Mean nearest-neighbour distance, formation energy, maximum zone-centre phonon frequency without LO shift and minimum optical phonon frequency of 13 crystals of three elements, from MACE-MPA-0 calculations in MACE.

<table>
<tr><th>crystal</th><th>mean nearest-neighbour distance (Å)</th><th>formation energy (eV/atom)</th><th>max. phonon at Γ, no LO shift (cm⁻¹)</th><th>min. optical phonon at Γ (cm⁻¹)</th></tr>
<tr><td>Na6SeC (P-6m2)</td><td>2.7396</td><td>0.10</td><td>313.08</td><td>−61.08</td></tr>
<tr><td>NbWMo2 (Heusler)</td><td>2.7722</td><td>−0.10</td><td>236.71</td><td>174.20</td></tr>
<tr><td>CrAuS2 (P-3m1)</td><td>2.5203</td><td>−0.17</td><td>260.14</td><td>−78.57</td></tr>
<tr><td>CoPdGe2 (P2_1)</td><td>2.4094</td><td>−0.23</td><td>244.47</td><td>70.54</td></tr>
<tr><td>Mo6As5P (P-62m)</td><td>2.4962</td><td>−0.28</td><td>295.27</td><td>110.18</td></tr>
<tr><td>HfTi3Se8 (I-42m)</td><td>2.5297</td><td>−0.83</td><td>258.29</td><td>−46.20</td></tr>
<tr><td>ZrHf3Si4 (Cmc2_1)</td><td>2.5661</td><td>−0.86</td><td>369.91</td><td>90.43</td></tr>
<tr><td>ZnSnO2 (P4/mmm)</td><td>2.2970</td><td>−0.94</td><td>176.55</td><td>−244.45</td></tr>
<tr><td>Hf4CN (Cmmm)</td><td>2.2524</td><td>−0.99</td><td>482.74</td><td>28.09</td></tr>
<tr><td>GePbO4 (I4_1md)</td><td>1.9444</td><td>−1.30</td><td>681.07</td><td>13.23</td></tr>
<tr><td>Sc5In2N7 (C2/m)</td><td>2.2399</td><td>−1.31</td><td>601.88</td><td>102.13</td></tr>
<tr><td>Ca4As2O (I4/mmm)</td><td>2.5901</td><td>−1.76</td><td>399.48</td><td>88.18</td></tr>
<tr><td>InB3O6 (C2)</td><td>1.4500</td><td>−2.36</td><td>1422.56</td><td>123.04</td></tr>
</table>

On the whole, the higher the maximum zone-centre phonon frequency without LO shift, the lower the formation energy. For Na6SeC the maximum zone-centre phonon frequency without LO shift is higher than for ZnSnO2 (313.08 cm⁻¹, 176.55 cm⁻¹), but the formation energy is higher (0.10 eV/atom, −0.94 eV/atom). Averaged over the 4 crystals that contain oxygen, formation energy is −1.59 eV/atom. The remaining crystals average −0.52 eV/atom. The phonon frequencies include negative values. These mark imaginary modes, so the structure is not stable in this form.